This table holds calculated Young's modulus and elastic constant C44 for 14 crystals that contain barium. The method was SevenNet-0, run in SevenNet 0.13.0.

```
crystal,structure,Young's modulus (GPa),C44 (GPa)
KBaI2Br,P4/mmm,14,1
BaCa3O,Pm-3m,24,21
Ba3Mg2HgB3O9F3,R3,52,17
Ba4CdO5,I4/mmm,74,27
Ba2LiGaO4,P4/mmm,86,21
Ba3V2O7,I4/mmm,119,39
BaCaV2O6,P4/mmm,131,61
Ba3TaSn2O9,P4/mmm,184,70
BaZrN2,R-3m,185,62
BaCaSn2O6,P4/mmm,186,59
BaSrTiNbO6,P4/mmm,203,71
BaHfSnPbO6,P4/mmm,209,72
BaCaHf2O6,Fm-3m,244,84
BaSr2Ti3O9,P-3m1,245,96
```

- The elastic constant C44 is highest for BaSr2Ti3O9 and lowest for KBaI2Br. The values are 96 GPa and 1 GPa.
- The elastic constant C44 tends to follow the Young's modulus. It is mostly higher where the Young's modulus is higher.
- BaCaSn2O6 is an exception. Its Young's modulus is higher than that of Ba3TaSn2O9, 186 GPa against 184 GPa. Yet its elastic constant C44 is lower, 59 GPa against 70 GPa.